# Calculated maximum atomic spin moment, band gap on the k-point mesh and formation energy, crystals of space group P1

We calculate maximum atomic spin moment, band gap on the k-point mesh and formation energy for 10 crystals of space group P1 with PBE+U, running VASP, and list the results below. Zero stands for any gap under 0.1 eV.

```
crystal       max. spin moment of an atom (μB)  gap on the k-point mesh (eV)  formation energy (eV/atom)
Gd4GeSb7                                  6.93                           0.0                       −0.70
Rb2Mn3Ge5O14                              4.60                           0.8                       −2.11
V2Fe2O3F9                                 4.29                           1.2                       −2.61
RbMnO2                                    3.83                           2.5                       −1.93
Sr5Cr3Co2O14                              3.11                           1.2                       −2.43
LiV4Cr3O12                                3.04                           0.7                       −2.30
Sr5TaCo2O10                               2.54                           0.3                       −2.76
V7SnO12                                   1.91                           1.1                       −2.32
BaVO3                                     1.81                           0.8                       −2.88
La4TiV2O12                                0.98                           1.6                       −3.45
```

The formation energy and the maximum atomic spin moment tend to rise together here: a higher formation energy usually comes with a larger maximum atomic spin moment. Not every pair follows the pattern. For LiV4Cr3O12 and V2Fe2O3F9, the formation energies are −2.30 eV/atom and −2.61 eV/atom, so LiV4Cr3O12 has the higher formation energy, yet the maximum atomic spin moments are 3.04 μB and 4.29 μB, and the maximum atomic spin moment of LiV4Cr3O12 is the smaller one.

The formation energy spans from −3.45 eV/atom for La4TiV2O12 to −0.70 eV/atom for Gd4GeSb7. Among these crystals, 5 contain vanadium. Their formation energy averages −2.71 eV/atom, while the rest average −1.99 eV/atom.